### Crystals of space group P3, with calculated formation energy and band gap

This entry gives formation energy and band gap for 15 crystals of space group P3. The values come from PBEsol calculations in GPAW. The column for mean atomic mass is not computed. It is taken from the chemical formula.

| crystal | formation energy (eV/atom) | mean atomic mass (u) | band gap (eV) |
|---|---|---|---|
| Ge3C2S2 | 0.4606 | 44 | 0.000 |
| Ni3SeS | -0.3738 | 57 | 0.000 |
| Zn2Cd2TeSe2S | -0.5564 | 84 | 0.853 |
| Hf4Ta5VSi6 | -0.6553 | 115 | 0.000 |
| Hf4TiTa5Si6 | -0.6840 | 115 | 0.000 |
| MgZnCdHgS4 | -0.7543 | 66 | 1.067 |
| Ti3Ir3SiGe2 | -0.8189 | 99 | 0.000 |
| Ta3Nb2CrN6 | -1.1226 | 72 | 0.000 |
| CsRbSn2Pb2O7 | -1.4583 | 76 | 2.777 |
| SiSn3O8 | -1.6649 | 43 | 2.346 |
| SiGe2SnO8 | -1.7949 | 35 | 2.878 |
| HfSi2PbO8 | -2.2815 | 47 | 1.878 |
| Si3SnO8 | -2.3936 | 28 | 3.421 |
| HfSi2GeO8 | -2.5510 | 36 | 4.392 |
| HfTiSi2O8 | -2.9262 | 34 | 4.259 |

- Ge3C2S2 has the highest formation energy in the table, 0.4606 eV/atom. HfTiSi2O8 has the lowest formation energy, -2.9262 eV/atom.
- There is a tendency here. Crystals with a higher formation energy usually have a smaller band gap.
- An example that breaks the trend is Zn2Cd2TeSe2S, whose formation energy of -0.5564 eV/atom is higher than the -0.8189 eV/atom of Ti3Ir3SiGe2, but whose band gap of 0.853 eV is larger than the 0.000 eV of Ti3Ir3SiGe2.
- The mean formation energy is -2.1529 eV/atom over the 7 crystals that contain oxygen. Over the others it is -0.5631 eV/atom.

Not every crystal here is known to be makeable. Some are only hypothetical.